This table gathers calculated minimum direct gap, electron affinity and ionisation energy for 17 films that contain gallium. The calculations were done in the unnamed plane-wave code with r2SCAN. The geometries were not relaxed in this step, but earlier with PBEsol.

| crystal | crystal structure | film | minimum direct gap (eV) | electron affinity (eV) | ionisation energy (eV) |
|---|---|---|---|---|---|
| Al3Ga2SbAs4(11-20) | R3m | 4.1 Å | 2.05 | 3.66 | 5.59 |
| GaIn2Sb3(11-20) | P3m1 | 4.5 Å | 1.55 | 3.73 | 5.01 |
| AlGa2BAs4(11-20) | P3m1 | 7.7 Å | 1.59 | 3.97 | 5.36 |
| MgGaInO4(11-20) | R3m | 6.7 Å | 2.39 | 3.98 | 6.35 |
| GaCuSe2(110) | I-42d | 13.8 Å | 1.19 | 4.05 | 5.24 |
| ZnGa2S4(101) | I-42m | 13.9 Å | 2.45 | 4.11 | 6.56 |
| AlGa4P2N3(11-20) | R3m | 5.1 Å | 1.21 | 4.16 | 5.36 |
| AlGa3In2N6(10-10) | P31m | 4.9 Å | 1.08 | 4.22 | 5.30 |
| AlGaInAs3(110) | C222_1 | 11.0 Å | 0.48 | 4.22 | 4.68 |
| Ga2AsP(110) | I-42d | 13.7 Å | 1.52 | 4.25 | 5.34 |
| Ga3AlAs4(11-20) | R3m | 10.0 Å | 1.39 | 4.27 | 5.27 |
| Al2GaBSb2As2(010) | Cm | 10.0 Å | 1.04 | 4.38 | 5.26 |
| GaInSb2(11-20) | P3m1 | 6.7 Å | 1.13 | 4.42 | 5.09 |
| AlGaIn2As4(010) | Cm | 6.2 Å | 0.85 | 4.67 | 5.26 |
| Ga2SbAs(11-20) | R3m | 6.3 Å | 0.56 | 4.71 | 4.98 |
| Ga3SbAsP(11-20) | P3m1 | 6.1 Å | 0.56 | 4.79 | 5.18 |
| AlGa4InAs2P4(010) | Cm | 5.9 Å | 0.59 | 5.09 | 5.47 |

The highest ionisation energy belongs to ZnGa2S4(101) (6.56 eV). The lowest ionisation energy belongs to AlGaInAs3(110) (4.68 eV). As a rule of thumb for this table, the minimum direct gap is larger in crystals whose ionisation energy is higher.

The tendency does not hold everywhere. Compare AlGa4InAs2P4(010) and GaIn2Sb3(11-20): the ionisation energy is 5.47 eV for AlGa4InAs2P4(010) and 5.01 eV for GaIn2Sb3(11-20), while the minimum direct gap is 0.59 eV for AlGa4InAs2P4(010) and 1.55 eV for GaIn2Sb3(11-20), so the minimum direct gap of AlGa4InAs2P4(010) is smaller. A similar ionisation energy does not mean a similar minimum direct gap: GaIn2Sb3(11-20) has 5.01 eV and Ga2SbAs(11-20) has 4.98 eV, but their minimum direct gaps are 1.55 eV and 0.56 eV.